# Table of defect formation energy and density of states near the Fermi level for point defects in crystals that contain gallium

The 11 point defects in crystals that contain gallium in the table come with their defect formation energy and density of states near the Fermi level. These are PBE results from VASP 6.6.1.

| crystal | crystal structure | defect | defect formation energy (eV) | DOS within 0.4 eV of the Fermi level (states/eV per atom) |
|---|---|---|---|---|
| Ti6GaPb | P-6m2 | Ga-on-Ti antisite (site 1 of 2), cell of 24 atoms | -0.140 | 1.20 |
| AlGa5Ru6 | Pmmm | Ru vacancy (next to 8 Ga), cell of 23 atoms | 0.438 | 0.75 |
| Sc2GaBi3 | P-6m2 | Bi vacancy (7-fold site), cell of 23 atoms | 0.897 | 0.60 |
| GaAs | NiAs type | Ga vacancy, cell of 35 atoms | 1.259 | 0.52 |
| Ga3AlAs4 | Pm-3m | Al-on-Ga antisite, cell of 32 atoms | -0.370 | 0.50 |
| HfTiGa4 | I-4m2 | Ga-on-Ti antisite, cell of 24 atoms | 1.901 | 0.42 |
| TaNbGa6 | C2/m | H interstitial, cell of 25 atoms | 1.144 | 0.28 |
| Ga2AsN | P3m1 | N vacancy, cell of 35 atoms | 0.051 | 0.16 |
| Al2GaAs2N | Imm2 | Ga vacancy, cell of 29 atoms | 2.528 | 0.14 |
| Al2Ga2AsN3 | P3m1 | Ga vacancy (next to 1 N), cell of 31 atoms | -2.207 | 0.10 |
| Ga4PN3 | P3m1 | Ga-on-P antisite, cell of 32 atoms | 1.007 | 0.05 |

The defect formation energy ranges from -2.207 eV for the Ga vacancy in Al2Ga2AsN3 to 2.528 eV for the Ga vacancy in Al2GaAs2N. The density of states near the Fermi level does not follow the defect formation energy in any obvious way.

We treat the defects as neutral. Defect energies refer to exchange of atoms with the pure elements.